# Calculated substitution energy and maximum gap near the Fermi level of point defects in crystals that contain tin

The table below lists the substitution energy and maximum gap near the Fermi level of 15 point defects in crystals that contain tin, all calculated with r2SCAN+D3(BJ) in VASP.

| crystal | crystal structure | defect | substitution energy (eV) | max. gap near the Fermi level (eV) |
|---|---|---|---|---|
| TiSn2S6 | P-3m1 | Zr-doped, cell of 36 atoms | −3.2 | 0.71 |
| TiSnSeS3 | P3m1 | Zr-doped, cell of 36 atoms | −0.9 | 0.20 |
| Sn2Se3S | P2/m | Br-doped, cell of 24 atoms | −0.2 | 0.71 |
| HfSnSeS3 | P3m1 | Cl-doped, cell of 24 atoms | 0.1 | 0.98 |
| Pt2Sn3S10 | C2/m | Cl-doped, cell of 45 atoms | 0.2 | 1.42 |
| PtSn2S6 | C2/m | Br-doped, cell of 27 atoms | 0.6 | 1.27 |
| SnS2 | P6_3mc | Be-doped, cell of 24 atoms | 0.6 | 1.41 |
| HfSnS4 | P3m1 | Sc-doped, cell of 24 atoms | 0.9 | 1.26 |
| ZnSnTe2 | R3m | Cu-doped, cell of 28 atoms | 0.9 | 0.35 |
| HfSnSe2S2 | P3m1 | I-doped, cell of 24 atoms | 1.1 | 0.89 |
| Sn4Se5S3 | Cm | Bi-doped, cell of 24 atoms | 1.2 | 0.52 |
| SnSeS | P3m1 | P-doped, cell of 27 atoms | 2.2 | 0.84 |
| SnSe2 | CdI2 type | Be-doped, cell of 27 atoms | 2.3 | 0.49 |
| ZrSnSeS3 | P3m1 | N-doped, cell of 24 atoms | 2.5 | 0.82 |
| MgSnO2 | Pm | In-doped, cell of 24 atoms | 3.6 | 0.90 |

The maximum gap near the Fermi level and the substitution energy do not appear to be related in any consistent way for these crystals. Taking the 12 crystals that contain sulfur as one group, their mean substitution energy comes to 0.4 eV, against 2.3 eV for all other crystals in the table. At 3.6 eV, the substitution energy of In-doped MgSnO2 is highest among these crystals, and at −3.2 eV, that of Zr-doped TiSn2S6 is lowest. The defects are neutral, and their energies refer to atoms exchanged with the pure elements.